### Single layers: computed density of states near the Fermi level, maximum atomic spin moment, energy above the bulk and work function

For 10 single layers, density of states near the Fermi level, maximum atomic spin moment, energy above the bulk and work function were calculated with PBE+D3(BJ) in GPAW. The table sums up what came out.

| crystal | DOS within 0.2 eV of the Fermi level (states/eV per atom) | max. spin moment of an atom (μB) | energy above the bulk (J/m²) | work function (eV) |
|---|---|---|---|---|
| Mn3CrO8 | 0.32 | 2.816 | 0.270 | 7.099 |
| VCl3 | 0.98 | 1.791 | 0.230 | 5.863 |
| TaVSnS6 | 0.63 | 1.255 | 0.453 | 5.648 |
| VSnSe3S | 0.47 | 0.916 | 0.454 | 5.441 |
| V2CO2 | 0.76 | 0.534 | 0.472 | 5.341 |
| VPt3Se8 | 0.33 | 1.220 | 0.716 | 5.262 |
| Ni3CuI8 | 0.46 | 1.218 | 0.305 | 5.255 |
| VRhGe2Te6 | 0.56 | 1.875 | 0.495 | 4.788 |
| NbFeTe3 | 0.39 | 2.125 | 0.557 | 4.747 |
| TiVTe4 | 0.55 | 1.245 | 0.643 | 4.722 |

In most cases a higher energy above the bulk goes along with a smaller work function. VSnSe3S and Ni3CuI8 are a case where it does not hold. VSnSe3S has 0.454 J/m² for energy above the bulk and Ni3CuI8 has 0.305 J/m², yet the work function of VSnSe3S is larger, at 5.441 eV against 5.255 eV.